**Table: volume per atom and density for crystals of space group Pmmm**

The table below lists the volume per atom and density of 8 crystals of space group Pmmm, all calculated with PBE in the unnamed plane-wave code.

```
crystal   volume per atom (Å³)  density (g/cm³)
Al2Tl                     37.2            3.843
Ti2RuGe5                  27.9            4.160
ZnSi3N                    18.6            2.922
PbB4                      15.7            5.310
TiMo3Ge8                  15.6            8.148
Na4HF3                    13.2            2.354
CaB6                      12.4            2.005
Ta3AlN4                   10.3           12.594
```

There is no clear pattern linking the volume per atom to the density in this table. Density is the mean atomic mass divided by the volume per atom. With the mass in u and the volume in Å³, multiplying by 1.6605 gives g/cm³. Of all crystals in the table, Al2Tl has the largest volume per atom (37.2 Å³) and Ta3AlN4 the smallest volume per atom (10.3 Å³).

Measured volumes are usually slightly smaller than those from PBE, so the calculated densities are slightly too low.